# Effective hole mass and effective electron mass for crystals of space group R3m

The data set covers 7 crystals of space group R3m. For each crystal it gives effective hole mass and effective electron mass, calculated with PW91 using VASP 6.6.1. The crystal structures were relaxed with PBEsol before these calculations.

```
crystal      hole mass (mₑ)  electron mass (mₑ)
Zr2AuRhSn2            0.573                0.99
Ti2Pt2SiGe            0.710                0.54
Al2B2Sb2AsP           0.247                0.33
Zr2CoAuSn2            0.512                1.16
Cd5Te4Se              0.151                0.06
Al2CS                 0.489                0.33
Cd5Te4S               0.150                0.07
```

The effective hole mass ranges from 0.150 mₑ for Cd5Te4S to 0.710 mₑ for Ti2Pt2SiGe. Crystals with a larger effective hole mass mostly have a larger effective electron mass as well. Ti2Pt2SiGe and Zr2CoAuSn2 run against this tendency. The effective hole mass of Ti2Pt2SiGe is larger, at 0.710 mₑ against 0.512 mₑ. Yet its effective electron mass is smaller, at 0.54 mₑ against 1.16 mₑ.